For 8 crystals that contain oxygen, the density, formation energy and mean nearest-neighbour distance were calculated with SevenNet-0+D3(BJ) using SevenNet 0.13.0. The results are given below. Unlike the other columns, the mean atomic mass follows directly from the formula.

```
crystal,structure,mean atomic mass (u),density (g/cm³),formation energy (eV/atom),mean nearest-neighbour distance (Å)
NbPO5,P4/nmm,29.1,3.92,-2.4684,1.610
TaNb3As4O20,Pm,38.5,3.94,-1.9132,1.758
CdAl2O4,spinel,32.9,5.13,-2.5279,1.972
BaTiO3,Amm2,46.6,5.90,-3.2253,2.076
HfO2,P2_1/c,70.2,10.24,-3.6658,2.076
BaSrTi2O6,I4mm,41.7,5.51,-3.2418,2.086
SrCaZr2O6,Cmmm,40.6,4.89,-3.3125,2.191
La2SeO2,P-3m1,77.8,6.35,-3.2147,2.538
```

The mean nearest-neighbour distance ranges from 1.610 Å for NbPO5 to 2.538 Å for La2SeO2. Where the mean nearest-neighbour distance is larger, the mean atomic mass is usually higher as well. SrCaZr2O6 and HfO2 run against this tendency: SrCaZr2O6 has the larger mean nearest-neighbour distance (2.191 Å against 2.076 Å), yet its mean atomic mass is lower (40.6 u against 70.2 u).

The results do not indicate which of these crystals can actually be made. Some of them have so far only been proposed on paper.